For this exercise, 18 point defects in crystals that contain niobium were calculated with PET-MAD-S 1.6 in UPET, and the table gives their substitution energy and distance to the site's neighbours.

```json
[
  {"crystal": "NbW2CN2", "crystal structure": "P-6m2", "defect": "Ta-doped, −2.4% biaxial strain in the (0001) plane, cell of 24 atoms", "substitution energy (eV)": -1.644, "mean distance to neighbours (Å)": 2.1961},
  {"crystal": "NbSi4C5", "crystal structure": "Imm2", "defect": "N-doped, cell of 50 atoms", "substitution energy (eV)": -0.886, "mean distance to neighbours (Å)": 1.9193},
  {"crystal": "BaCaNb2O6", "crystal structure": "P4mm", "defect": "Sr-doped, cell of 40 atoms", "substitution energy (eV)": -0.610, "mean distance to neighbours (Å)": 2.7727},
  {"crystal": "TaNbRu2", "crystal structure": "P4/mmm", "defect": "Zr-doped, cell of 32 atoms", "substitution energy (eV)": -0.350, "mean distance to neighbours (Å)": 2.7194},
  {"crystal": "NbRu3", "crystal structure": "Cu3Au type", "defect": "Hf-doped, cell of 32 atoms", "substitution energy (eV)": -0.334, "mean distance to neighbours (Å)": 2.7814},
  {"crystal": "NbMo2CN2", "crystal structure": "P3m1", "defect": "F-doped, cell of 24 atoms", "substitution energy (eV)": 0.077, "mean distance to neighbours (Å)": 2.3287},
  {"crystal": "Nb2GaC", "crystal structure": "P6_3/mmc", "defect": "B-doped, cell of 32 atoms", "substitution energy (eV)": 0.279, "mean distance to neighbours (Å)": 2.2122},
  {"crystal": "K3Nb3B2O12", "crystal structure": "P31m", "defect": "Cs-doped, cell of 40 atoms", "substitution energy (eV)": 0.406, "mean distance to neighbours (Å)": 3.1415},
  {"crystal": "NbAl3", "crystal structure": "I4/mmm", "defect": "Ge-doped, cell of 36 atoms", "substitution energy (eV)": 0.415, "mean distance to neighbours (Å)": 2.8284},
  {"crystal": "Nb6BiSb", "crystal structure": "Pm-3", "defect": "Sn-doped, cell of 32 atoms", "substitution energy (eV)": 0.493, "mean distance to neighbours (Å)": 2.9795},
  {"crystal": "Nb3S4", "crystal structure": "P6_3/m", "defect": "V-doped, cell of 28 atoms", "substitution energy (eV)": 0.507, "mean distance to neighbours (Å)": 2.5554},
  {"crystal": "NbMo3As4", "crystal structure": "Pm", "defect": "Ge-doped, −1% biaxial strain in the (001) plane, cell of 32 atoms", "substitution energy (eV)": 0.537, "mean distance to neighbours (Å)": 2.6894},
  {"crystal": "NbReSi", "crystal structure": "P-62m", "defect": "Ge-doped, cell of 27 atoms", "substitution energy (eV)": 0.907, "mean distance to neighbours (Å)": 2.5609},
  {"crystal": "LiNbS3", "crystal structure": "R-3", "defect": "Cd-doped, cell of 30 atoms", "substitution energy (eV)": 0.952, "mean distance to neighbours (Å)": 2.6739},
  {"crystal": "NbN", "crystal structure": "WC type", "defect": "C-doped, cell of 36 atoms", "substitution energy (eV)": 1.543, "mean distance to neighbours (Å)": 2.2291},
  {"crystal": "Zr2NbN3", "crystal structure": "P-3m1", "defect": "S-doped, cell of 24 atoms", "substitution energy (eV)": 2.138, "mean distance to neighbours (Å)": 2.5056},
  {"crystal": "NbW2S6", "crystal structure": "–", "defect": "Bi-doped, sheet, cell of 45 atoms", "substitution energy (eV)": 2.244, "mean distance to neighbours (Å)": 2.9254},
  {"crystal": "Nb5C2N3", "crystal structure": "P-6m2", "defect": "Si-doped, cell of 40 atoms", "substitution energy (eV)": 2.633, "mean distance to neighbours (Å)": 2.3995}
]
```

Of the crystals in the table, Cs-doped K3Nb3B2O12 has the largest distance to the site's neighbours, 3.1415 Å, and N-doped NbSi4C5 the smallest, 1.9193 Å. In this table, the substitution energy and the distance to the site's neighbours show no clear relation. The 5 crystals that contain carbon have a mean distance to the site's neighbours of 2.2112 Å. The others have a mean of 2.7202 Å.

The defect energies assume that atoms are exchanged with the pure elements, and the defects carry no charge.